### Band gaps of crystals that contain potassium

Below are the band gaps of 13 crystals that contain potassium. None of these numbers are measured. They come from PW91 calculations done in SIESTA 5.4.2. Before these calculations, the structures had been relaxed with a different method, PBEsol. Unlike the other columns, the mean atomic mass does not depend on the calculations. It is given by the formula.

| crystal | structure | band gap (eV) | mean atomic mass (u) |
|---|---|---|---|
| KNi2Se2 | I4/mmm | 0.000 | 62.89 |
| KBiO2 | R-3m | 0.935 | 70.02 |
| KScTi2O6 | Amm2 | 2.456 | 27.58 |
| KNaI2 | R-3m | 4.023 | 78.97 |
| KCo2Se2 | I4/mmm | 0.000 | 62.98 |
| K4NbBiCl12 | R-3m | 0.675 | 49.09 |
| RbKCu2O4 | Amm2 | 0.784 | 39.46 |
| K4BiAsCl12 | R-3m | 0.000 | 48.09 |
| KCu2Se2 | I4/mmm | 0.000 | 64.83 |
| KScNb2O6 | Amm2 | 0.000 | 36.59 |
| KMnCuS2 | I-4m2 | 0.361 | 44.34 |
| K4ZnAsP | R3m | 0.985 | 46.81 |
| K2TaNbO6 | R3m | 1.946 | 44.80 |

The 3 crystals that contain selenium have a mean band gap of 0.000 eV, while the rest average 1.216 eV. The mean atomic mass does not say much about the band gap here. The two do not follow any clear pattern.